The table lists 9 crystals that contain iron with their net spin moment per atom and density of states near the Fermi level. I calculated all values with revPBE in SIESTA. I used structures that had already been relaxed with PBEsol.

```
crystal,structure,net moment per atom (μB),DOS within 0.2 eV of the Fermi level (states/eV per atom)
Ba2TaFeO6,P4/mmm,0.422,0.23
Ba2MnFeO6,P4/mmm,0.688,0.28
BiFeO3,R3m,0.679,0.50
Fe3Co,P4/mmm,2.327,0.51
BiFeO3,R3c,0.701,0.58
Fe2Co2NiPt,Amm2,1.630,0.82
Fe3CoNiPt,P4mm,1.831,0.88
FeNi6Pt,P4/mmm,0.880,1.18
Fe3Ni,Cu3Au type,1.799,1.29
```

Fe3Co has the largest net spin moment per atom here (2.327 μB), while Ba2TaFeO6 has the smallest (0.422 μB). The density of states near the Fermi level and the net spin moment per atom tend to rise together in this table. Compare FeNi6Pt with Fe3Co: FeNi6Pt has the higher density of states near the Fermi level (1.18 states/eV per atom versus 0.51 states/eV per atom), but a net spin moment per atom (0.880 μB) that is smaller than that of Fe3Co (2.327 μB). The crystals that contain oxygen, 4 in number, average 0.622 μB in net spin moment per atom, while the rest average 1.693 μB.